**Elastic constant C13, elastic constant C33 and mean nearest-neighbour distance for a set of crystals of space group R-3m**

I ran PET-OMat-S calculations in UPET for 9 crystals of space group R-3m, and the table below gives the elastic constant C13, elastic constant C33 and mean nearest-neighbour distance that came out of them.

| crystal | C13 (GPa) | C33 (GPa) | mean nearest-neighbour distance (Å) |
|---|---|---|---|
| BaCoF6 | 26.6 | 109 | 1.94 |
| Co4PdPt | 82.7 | 256 | 2.29 |
| PtGeO2 | 116.7 | 375 | 2.06 |
| InFe6Si | 65.2 | 260 | 2.39 |
| Cs4NbBiCl12 | 1.9 | 7 | 2.78 |
| SrGaAg2 | 18.8 | 56 | 2.87 |
| Ru6GeSn | 126.5 | 300 | 2.54 |
| Sc3InN4 | 89.1 | 360 | 2.27 |
| CdPbSe2 | 38.1 | 82 | 2.94 |

- The elastic constant C13 and the elastic constant C33 broadly go together here, so that a higher elastic constant C13 usually comes with a higher elastic constant C33.
- An example that does not follow the pattern is Co4PdPt, whose elastic constant C13 of 82.7 GPa exceeds the 65.2 GPa of InFe6Si, while the elastic constant C33 of Co4PdPt (256 GPa) is lower than that of InFe6Si (260 GPa).
- No crystal in the table has an elastic constant C33 above that of PtGeO2, which is 375 GPa, or below that of Cs4NbBiCl12, which is 7 GPa.